For 11 crystals of space group P-6m2 we tabulate the shear modulus, elastic constant C33 and longitudinal speed of sound. These are computed results, obtained with PET-OMat-S using UPET.

<table>
<tr><th>crystal</th><th>shear modulus (GPa)</th><th>C33 (GPa)</th><th>longitudinal speed of sound (km/s)</th></tr>
<tr><td>V5MoN6</td><td>236.6</td><td>846.46</td><td>9.921</td></tr>
<tr><td>TiTa2CN2</td><td>173.3</td><td>698.39</td><td>6.680</td></tr>
<tr><td>ScV2BrN2</td><td>90.8</td><td>366.40</td><td>6.693</td></tr>
<tr><td>Ti6CrAlC4</td><td>104.7</td><td>332.56</td><td>8.333</td></tr>
<tr><td>FeNi2</td><td>77.7</td><td>332.44</td><td>5.552</td></tr>
<tr><td>Cr4GaSiC2</td><td>106.9</td><td>320.97</td><td>7.193</td></tr>
<tr><td>Al2NiAg</td><td>39.7</td><td>205.57</td><td>4.881</td></tr>
<tr><td>CdNi2Au2Ge</td><td>18.5</td><td>193.48</td><td>3.552</td></tr>
<tr><td>CoCuAg2</td><td>36.2</td><td>183.81</td><td>4.173</td></tr>
<tr><td>TiZnIn2N4</td><td>49.2</td><td>178.58</td><td>5.740</td></tr>
<tr><td>Ca3Te2Se</td><td>22.3</td><td>85.20</td><td>4.108</td></tr>
</table>

The highest longitudinal speed of sound in the table belongs to V5MoN6, at 9.921 km/s, and the lowest to CdNi2Au2Ge, at 3.552 km/s. As a general trend, a crystal with a higher shear modulus tends to have a higher longitudinal speed of sound too.

The trend does not hold for TiTa2CN2 and Ti6CrAlC4. Although the shear modulus of TiTa2CN2 is higher (173.3 GPa against 104.7 GPa), its longitudinal speed of sound of 6.680 km/s is lower than the 8.333 km/s of Ti6CrAlC4. If we separate out the 3 crystals that contain nickel, their mean longitudinal speed of sound comes to 4.662 km/s, compared with 6.605 km/s for the rest.

Whether all of these crystals can be made is not something these calculations reveal, and some exist only on paper.